The following table brings together 20 films with (001) faces, with mean nearest-neighbour distance and surface energy for each, as calculated with MACE-MPA-0 in the program MACE 0.3.16.

```
crystal	crystal structure	film	mean nearest-neighbour distance (Å)	surface energy (J/m²)
PdTe2(001)	Pa-3	10.2 Å	2.7197	0.195
Bi2Se3(001)	Pnma	17.1 Å	2.7841	0.198
InP(001)	rock salt	10.9 Å	2.7183	0.230
CaBr2(001)	rutile	8.8 Å	2.8221	0.287
FeAgAs(001)	P4/nmm	6.0 Å	2.5177	0.579
SrZrO3(001)	Pnma	8.6 Å	2.1455	1.084
Y2ZrCdO6(001)	P2_1/c	8.6 Å	2.1216	1.152
LiScO2(001)	P4_12_12	6.6 Å	1.9124	1.184
TiAu2(001)	I4/mmm	16.9 Å	2.8308	1.237
YSc4N5(001)	I4/m	9.1 Å	2.1985	1.244
SnO2(001)	Pbcn	10.6 Å	2.0423	1.385
HfO2(001)	P4_2/mnm	6.4 Å	1.9569	1.516
SiO2(001)	P4_12_12	5.3 Å	1.5812	1.900
OsO2(001)	rutile	8.0 Å	1.8956	1.985
AlCo(001)	P2_13	9.1 Å	2.3817	2.027
Ti2Cu(001)	I4/mmm	21.2 Å	2.6989	2.221
PtMo(001)	Pmma	14.7 Å	2.7222	2.233
Fe(001)	bcc	18.4 Å	2.4806	2.496
Co(001)	fcc	8.7 Å	2.4315	2.625
W(001)	bcc	9.6 Å	2.7089	4.060
```

Knowing the surface energy of a crystal here says little about its mean nearest-neighbour distance, as the two do not follow each other in any clear way. TiAu2(001) and YSc4N5(001) are almost identical in surface energy, at 1.237 J/m² and 1.244 J/m², yet their mean nearest-neighbour distance differs clearly: 2.8308 Å against 2.1985 Å. The surface energy spans a range from 0.195 J/m² for PdTe2(001) up to 4.060 J/m² for W(001).